Defect formation energy and density of states near the Fermi level of tungsten vacancies in crystals that contain molybdenum

Table of defect formation energy and density of states near the Fermi level for 9 tungsten vacancies in crystals that contain molybdenum. The calculations were done in GPAW with r2SCAN.

\begin{tabular}{lrrrr}
\hline
crystal & crystal structure & defect & defect formation energy (eV) & DOS within 0.4 eV of the Fermi level (states/eV per atom) \\
\hline
W2MoN3 & R32 & W vacancy, cell of 23 atoms & -2.31 & 0.4 \\
WMoC & P2\_12\_12 & W vacancy, cell of 23 atoms & 2.10 & 0.5 \\
WMoSiC & P3m1 & W vacancy, cell of 35 atoms & 3.07 & 0.5 \\
WMo & CsCl type & W vacancy, cell of 31 atoms & 3.36 & 0.5 \\
WMoSi4 & P2\_1/m & W vacancy, cell of 23 atoms & 3.45 & 0.1 \\
W3MoSi8 & P2/m & W vacancy (site 1 of 2), cell of 23 atoms & 3.46 & 0.1 \\
TaNbW5Mo & R3m & W vacancy (next to 1 Mo, 1 Nb, 3 Ta and 9 W), cell of 31 atoms & 3.73 & 0.5 \\
TaWMo & I4mm & W vacancy, cell of 26 atoms & 4.05 & 0.6 \\
W5Mo2C7 & Cm & W vacancy (site 4 of 5), cell of 41 atoms & 5.80 & 0.2 \\
\hline
\end{tabular}

The defect formation energy runs from -2.31 eV for the W vacancy in W2MoN3 up to 5.80 eV for the W vacancy in W5Mo2C7. Knowing the defect formation energy here doesn't tell you much about the density of states near the Fermi level.

For the record: neutral defects only, and the energies assume atoms are exchanged with the pure elements.